### Table of minimum direct gap, ionisation energy and electron affinity for films that contain arsenic

This entry collects minimum direct gap, ionisation energy and electron affinity for 11 films that contain arsenic. The values come from PBE+D3 calculations carried out in GPAW. The crystal structures were relaxed beforehand with PBE.

| crystal | crystal structure | film | minimum direct gap (eV) | ionisation energy (eV) | electron affinity (eV) |
|---|---|---|---|---|---|
| GaInAsN(11-20) | P3m1 | 7.4 Å | 0.5 | 4.71 | 4.4 |
| InAs(110) | zinc blende | 13.1 Å | 0.5 | 4.75 | 4.2 |
| Ga2InSbAs2(11-20) | P3m1 | 8.6 Å | 0.9 | 4.84 | 3.9 |
| Ga3As2P(100) | Imm2 | 6.0 Å | 0.9 | 5.16 | 4.8 |
| AlGaSbAs(11-20) | P3m1 | 6.3 Å | 0.9 | 4.92 | 4.3 |
| Ga4In2AsP4N(100) | – | 8 Å, N at the surface | 1.0 | 5.19 | 4.2 |
| Mg2AsI(11-20) | R3m | 8.9 Å | 1.4 | 5.12 | 3.8 |
| Al6As5P(010) | Cm | 12.1 Å | 1.6 | 5.37 | 4.3 |
| In3SbAsP(11-20) | P3m1 | 4.4 Å | 1.7 | 4.98 | 3.5 |
| GaInAsP(11-20) | P3m1 | 4.1 Å | 1.9 | 5.55 | 3.7 |
| BAsO4(100) | I-4 | 4.6 Å | 2.8 | 6.03 | 3.3 |

There is a broad tendency for the ionisation energy and the minimum direct gap to rise together, with some exceptions. Ga4In2AsP4N(100) does not follow this pattern: its ionisation energy is higher than that of In3SbAsP(11-20) (5.19 eV against 4.98 eV), yet its minimum direct gap is smaller (1.0 eV against 1.7 eV).